The table lists 7 crystals of space group Fm-3m that contain oxygen. For each one it gives the Poisson's ratio and lattice parameter a. All values were calculated with SevenNet-l3i5 in SevenNet 0.13.0.

\begin{tabular}{lrr}
\hline
crystal & Poisson's ratio & a (Å) \\
\hline
K2NbSbO6 & 0.236 & 8.0649 \\
Ca6SiSnO2 & 0.259 & 9.5716 \\
Ba2TiPbO6 & 0.264 & 8.3851 \\
Ba2HfPbO6 & 0.274 & 8.5480 \\
Ca2TiMnO6 & 0.275 & 7.6688 \\
Ba2ZrPbO6 & 0.281 & 8.5987 \\
Ba2RuSnO6 & 0.298 & 8.2739 \\
\hline
\end{tabular}

Plot lattice parameter a against Poisson's ratio for these crystals. The points show no clear pattern.